**Computed maximum atomic spin moment, volume per atom, Poisson's ratio and degree of spin polarisation near the Fermi level of crystals that contain iron**

We computed maximum atomic spin moment, volume per atom, Poisson's ratio and degree of spin polarisation near the Fermi level with LDA in VASP for 13 crystals that contain iron, and the table gives the results.

```
crystal,structure,max. spin moment of an atom (μB),volume per atom (Å³),Poisson's ratio,degree of spin polarisation (%)
VFe,CsCl type,0.7,11.081,0.413,56.5
LiFe3,Cu3Au type,1.7,10.124,0.342,1.3
ZnFe3,Cu3Au type,1.9,10.863,0.340,26.3
FeNi2Pt,Pmmm,2.6,11.601,0.335,40.5
FeCoRuSi,F-43m,2.6,11.355,0.330,46.7
MnFe,CsCl type,1.5,10.314,0.329,50.8
FeNi3,Cu3Au type,2.7,10.258,0.299,62.0
FeCoNiPt,P4mm,2.5,11.636,0.299,63.9
Fe3Ag,Cu3Au type,2.2,11.989,0.273,2.2
Fe3RhN,Pm-3m,1.6,10.143,0.272,1.5
BaLaFe2O6,Fm-3m,2.5,11.120,0.267,53.8
AlFe,CsCl type,0.7,11.232,0.255,60.0
FeCo3,Cu3Au type,1.4,9.710,0.172,26.5
```

For these crystals, the Poisson's ratio does not follow the degree of spin polarisation near the Fermi level in any consistent way. Looking at the Poisson's ratio, VFe sits at the top with 0.413, while FeCo3 is at the bottom with 0.172.